Each row is one of 17 films with (110) faces. The columns hold the ionisation energy and mean nearest-neighbour distance. We calculated them in VASP with PBEsol.

\begin{tabular}{lrrrr}
\hline
crystal & crystal structure & film & ionisation energy (eV) & mean nearest-neighbour distance (Å) \\
\hline
MgO(110) & rock salt & 6.0 Å & 4.7 & 2.0002 \\
Zr3Sn2O10(110) & – & 7 Å, Sn at the surface & 6.8 & 2.0047 \\
ZrHfO4(110) & I4\_1/a & 5.4 Å & 5.3 & 2.0538 \\
MgZnO2(110) & – & 8 Å, Zn at the surface & 4.6 & 2.1093 \\
Li2ClF(110) & P4/mmm & 21.2 Å & 7.4 & 2.1137 \\
Ga2InP3(110) & Cmc2\_1 & 3.9 Å & 5.7 & 2.3200 \\
GaCuSe2(110) & I-42d & 3.9 Å & 5.6 & 2.3395 \\
Ga2SbP(110) & – & 8 Å, Sb at the surface & 4.0 & 2.3803 \\
Ti2Rh2AsP(110) & – & 8 Å, P at the surface & 4.0 & 2.4206 \\
HgS(110) & zinc blende & 8.4 Å & 5.5 & 2.4798 \\
MgSnAs2(110) & I-42d & 10.8 Å & 5.2 & 2.5861 \\
HgTe(110) & – & 12 Å, Te at the surface & 4.8 & 2.7788 \\
Na3BrCl2(110) & I4/mmm & 8.6 Å & 6.5 & 2.7944 \\
NaBr(110) & rock salt & 8.4 Å & 6.0 & 2.8624 \\
SrS(110) & – & 8 Å, Sr at the surface & 4.2 & 2.8638 \\
Cs2SnI4Br2(110) & Imm2 & 19.8 Å & 5.7 & 3.0049 \\
RbBr(110) & rock salt & 4.8 Å & 5.7 & 3.2540 \\
\hline
\end{tabular}

The largest mean nearest-neighbour distance belongs to RbBr(110) (3.2540 Å). The smallest mean nearest-neighbour distance belongs to MgO(110) (2.0002 Å). Knowing the mean nearest-neighbour distance of a crystal in this table does not tell you much about its ionisation energy. HgTe(110) and Na3BrCl2(110) have nearly the same mean nearest-neighbour distance, 2.7788 Å and 2.7944 Å. Their ionisation energy differs clearly: 4.8 eV against 6.5 eV.